**Crystals of space group Cmcm: volume per atom and density**

For 13 crystals of space group Cmcm, volume per atom and density were computed with Quantum ESPRESSO at the PBE level and are collected below. Unlike the other columns, the mean atomic mass comes from the formula alone.

| crystal | mean atomic mass (u) | volume per atom (Å³) | density (g/cm³) |
|---|---|---|---|
| ZrSnH3 | 42.59 | 12.0 | 5.9 |
| CdSn2O5 | 53.73 | 14.6 | 6.1 |
| ZrGeH3 | 33.38 | 10.4 | 5.3 |
| YAlSi | 47.99 | 19.7 | 4.1 |
| MgSeO4 | 27.88 | 12.8 | 3.6 |
| CdSeO4 | 42.56 | 15.2 | 4.6 |
| MgFe2O4 | 28.57 | 9.9 | 4.8 |
| PbBiClO2 | 96.73 | 20.5 | 7.8 |
| SrLi2Nb2O7 | 33.28 | 12.0 | 4.6 |
| ZrPbH3 | 60.29 | 13.0 | 7.7 |
| Ti2Pd3 | 83.00 | 15.7 | 8.8 |
| ZrSiH3 | 24.47 | 9.8 | 4.2 |
| ZnSeO4 | 34.72 | 12.9 | 4.5 |

With 20.5 Å³, the volume per atom of PbBiClO2 is the largest in the set. At the other end, ZrSiH3 has 9.8 Å³. Where the mean atomic mass is higher, the volume per atom is usually larger too. Compared with MgSeO4, ZrGeH3 has a higher mean atomic mass (33.38 u versus 27.88 u) and yet a smaller volume per atom (10.4 Å³ versus 12.8 Å³). The series ZrSiH3 9.8 Å³, ZrGeH3 10.4 Å³, ZrSnH3 12.0 Å³, ZrPbH3 13.0 Å³ shows volume per atom growing with every step down the group.

As PBE usually overestimates volumes slightly, the densities obtained are slightly too low.